For 15 films with (10-10) faces that contain copper, we calculated work function and density of states near the Fermi level with PBEsol, using VASP 6.6.1. The results are given in the following table.

| crystal | crystal structure | film | work function (eV) | DOS within 0.2 eV of the Fermi level (states/eV per atom) |
|---|---|---|---|---|
| CuRu4(10-10) | – | 12 Å, Cu at the surface | 5.08 | 1.030 |
| NiCu(10-10) | R-3m | 6.4 Å | 4.88 | 1.257 |
| Cu(10-10) | hcp | 8.7 Å | 4.72 | 0.369 |
| Co2Cu(10-10) | P-3m1 | 6.4 Å | 4.58 | 1.090 |
| NiCuSb2(10-10) | P-3m1 | 10.5 Å | 4.49 | 0.476 |
| CuAuSb2(10-10) | P-3m1 | 14.9 Å | 4.44 | 0.351 |
| Cr2CuAg3O4(10-10) | – | 10 Å, Cu at the surface | 4.43 | 0.346 |
| Al2CuIr(10-10) | P6_3mc | 7.2 Å | 4.33 | 0.497 |
| CoCuSn2(10-10) | P-3m1 | 10.3 Å | 4.31 | 0.729 |
| Cu5W(10-10) | P6_322 | 11.6 Å | 4.30 | 0.806 |
| CoCu3Sn4(10-10) | P-3m1 | 7.0 Å | 4.20 | 0.707 |
| InCuAuSn(10-10) | – | 7 Å, In at the surface | 3.96 | 0.424 |
| LiSc2Cu3Si3(10-10) | – | 11 Å, Li at the surface | 3.82 | 0.487 |
| BaCu4As2(10-10) | R-3m | 4.8 Å | 3.71 | 0.606 |
| NbCu(10-10) | NiAs type | 3.4 Å | 3.11 | 2.397 |

Among these crystals, CuRu4(10-10) has the largest work function (5.08 eV), while NbCu(10-10) has the smallest (3.11 eV). No clear connection between the work function and the density of states near the Fermi level can be seen in these data.